**Comparison of crystals of space group I4/mcm that contain gold by lattice parameter a and density**

For 8 crystals of space group I4/mcm that contain gold, the table gives the lattice parameter a and density. These are calculated values, obtained with LDA in GPAW. The mean atomic mass column is derived from the formula and is not a computed property.

| crystal | a (Å) | mean atomic mass (u) | density (g/cm³) |
|---|---|---|---|
| Au2Sn | 5.451 | 170.88 | 13.894 |
| AlAu2 | 5.480 | 140.31 | 13.443 |
| InAu2 | 5.492 | 169.59 | 14.193 |
| CuAu2 | 6.184 | 152.50 | 16.683 |
| Cd2Au | 6.588 | 140.60 | 11.950 |
| KAuCl4 | 7.082 | 62.98 | 4.052 |
| Na2Au | 7.106 | 80.98 | 5.787 |
| InAuSe2 | 7.170 | 117.43 | 9.211 |

The mean atomic mass mostly runs against the lattice parameter a. Crystals whose lattice parameter a is larger generally show a lower mean atomic mass. The trend does not hold for CuAu2 compared with AlAu2. Although CuAu2 has the larger lattice parameter a, 6.184 Å against 5.480 Å, its mean atomic mass of 152.50 u is higher than the 140.31 u of AlAu2. The lattice parameter a spans a range from 5.451 Å for Au2Sn up to 7.170 Å for InAuSe2, which mark the smallest and largest values in the set.

The densities here are probably a bit high, since LDA usually gives slightly smaller volumes than measured.